We report the electron affinity and ionisation energy of 10 films with (0001) faces, calculated at the HSEsol level with VASP. Structural relaxation was done separately, with PBEsol.

| crystal | crystal structure | film | electron affinity (eV) | ionisation energy (eV) |
|---|---|---|---|---|
| SrCd2As2(0001) | P-3m1 | 14.7 Å | 3.601 | 4.57 |
| Ge(0001) | P6_3/mmc | 13.1 Å, H-capped | 3.871 | 4.74 |
| Te(0001) | P3_121 | 11.9 Å | 5.056 | 5.50 |
| Sn3N4(0001) | P6_3/m | 5.2 Å | 5.493 | 6.42 |
| Al2O3(0001) | R-3c | 4.3 Å | 1.857 | 6.78 |
| Gd2SeO2(0001) | – | 12 Å, Se at the surface | 5.333 | 7.04 |
| Gd2O3(0001) | – | 12 Å, O at the surface | 1.909 | 7.08 |
| Lu2O3(0001) | P-3m1 | 11.4 Å | 2.444 | 7.73 |
| Mg2Pt3O8(0001) | R-3m | 14.5 Å | 5.191 | 8.18 |
| SiO2(0001) | P3_121 | 9.1 Å | 4.350 | 9.66 |

No clear trend links the electron affinity to the ionisation energy within this table. The mean ionisation energy comes to 7.75 eV across the 6 crystals that contain oxygen, and to 5.31 eV across the others. The ionisation energy is highest for SiO2(0001) (9.66 eV) and lowest for SrCd2As2(0001) (4.57 eV).